# Table of band gaps for crystals that contain hydrogen

The table lists the band gaps of 17 crystals that contain hydrogen, calculated with LDA in Quantum ESPRESSO 7.5. The structures were relaxed beforehand with PBE. The mean atomic mass is not a calculated result but follows from the formula.

| crystal | structure | mean atomic mass (u) | band gap (eV) |
|---|---|---|---|
| ScTaH2 | Pmmm | 56.98 | 0.000 |
| AlTlH4 | I4/mcm | 39.23 | 0.000 |
| Na2SbH2Cl | Pm | 34.20 | 0.433 |
| SrH2 | fluorite | 29.88 | 0.433 |
| Ba2Hf2H3N3 | P-4m2 | 67.67 | 1.295 |
| MnH4BrClO2 | Cm | 22.92 | 1.565 |
| CdHClO | P6_3mc | 41.22 | 2.153 |
| RbNaH2O2 | Pm | 23.75 | 2.321 |
| TaNbH2O6 | R3 | 37.19 | 2.380 |
| CaHBr | P6_3/mmc | 40.33 | 3.005 |
| CaHCl | P6_3/mmc | 25.51 | 3.369 |
| NaLiH2 | P4/mmm | 7.99 | 3.377 |
| NaH | rock salt | 12.00 | 3.409 |
| Na3AsH6O7 | R3 | 15.41 | 3.702 |
| Na3VH6O7 | R3 | 14.00 | 3.859 |
| Na3TaH6O7 | R3 | 21.64 | 4.084 |
| Na3PH6O7 | R3 | 12.82 | 4.362 |

Crystals with a larger band gap mostly have a lower mean atomic mass. CaHBr and SrH2 run against this: CaHBr has the larger band gap (3.005 eV against 0.433 eV), yet its mean atomic mass is higher (40.33 u against 29.88 u). The 8 crystals that contain sodium have a mean band gap of 3.193 eV, the others one of 1.578 eV.